Computed defect formation energy and maximum gap near the Fermi level for antimony vacancies in crystals that contain tellurium

The table below lists the defect formation energy and maximum gap near the Fermi level of 13 antimony vacancies in crystals that contain tellurium, all calculated with PBEsol in GPAW.

<table>
<tr><th>crystal</th><th>crystal structure</th><th>defect</th><th>defect formation energy (eV)</th><th>max. gap near the Fermi level (eV)</th></tr>
<tr><td>NaSbTe2</td><td>R-3m</td><td>Sb vacancy, cell of 27 atoms</td><td>2.48</td><td>1.059</td></tr>
<tr><td>BiSb3Te6</td><td>–</td><td>Sb vacancy (site 3 of 3), sheet, cell of 19 atoms</td><td>1.78</td><td>0.691</td></tr>
<tr><td>BiSbTe3</td><td>–</td><td>Sb vacancy, sheet, cell of 19 atoms</td><td>1.74</td><td>0.940</td></tr>
<tr><td>Sb2Te2Se</td><td>–</td><td>Sb vacancy (next to 3 Se and 3 Te), sheet, cell of 34 atoms</td><td>1.68</td><td>0.817</td></tr>
<tr><td>Sc2Sb2Te3Se3</td><td>–</td><td>Sb vacancy (3-fold site), sheet, cell of 19 atoms</td><td>1.59</td><td>0.896</td></tr>
<tr><td>Sb4Te5Se</td><td>–</td><td>Sb vacancy (next to 2 Se and 4 Te), sheet, cell of 19 atoms</td><td>1.55</td><td>0.412</td></tr>
<tr><td>BiSb3Te5Se</td><td>–</td><td>Sb vacancy (site 3 of 3), sheet, cell of 19 atoms</td><td>1.54</td><td>0.410</td></tr>
<tr><td>Sb2Te2S</td><td>–</td><td>Sb vacancy (3-fold site), sheet, cell of 34 atoms</td><td>1.40</td><td>0.897</td></tr>
<tr><td>GeBiSbTe4</td><td>–</td><td>Sb vacancy, sheet, cell of 27 atoms</td><td>1.11</td><td>0.537</td></tr>
<tr><td>GeSb2Te3S</td><td>–</td><td>Sb vacancy (site 1 of 2), sheet, cell of 27 atoms</td><td>0.98</td><td>0.285</td></tr>
<tr><td>Ge2Sb4Te5Se3</td><td>–</td><td>Sb vacancy (site 2 of 4), sheet, cell of 27 atoms</td><td>0.94</td><td>0.488</td></tr>
<tr><td>GeSb2Te4</td><td>–</td><td>Sb vacancy (site 1 of 2), sheet, cell of 27 atoms</td><td>0.90</td><td>0.460</td></tr>
<tr><td>GeSb2Te3Se</td><td>–</td><td>Sb vacancy (next to 3 Se and 3 Te), sheet, cell of 27 atoms</td><td>0.72</td><td>0.343</td></tr>
</table>

A larger maximum gap near the Fermi level mostly goes with a higher defect formation energy here, although the trend is not strict. Not all crystals follow this pattern. The maximum gap near the Fermi level is larger for the Sb vacancy in Sb2Te2S (0.897 eV) than for the Sb vacancy in BiSb3Te6 (0.691 eV), whereas the defect formation energy of the Sb vacancy in Sb2Te2S (1.40 eV) is lower than that of the Sb vacancy in BiSb3Te6 (1.78 eV). The maximum gap near the Fermi level ranges from 0.285 eV for the Sb vacancy in GeSb2Te3S up to 1.059 eV for the Sb vacancy in NaSbTe2. On average, the maximum gap near the Fermi level is 0.423 eV for the 5 crystals that contain germanium and 0.765 eV for the rest.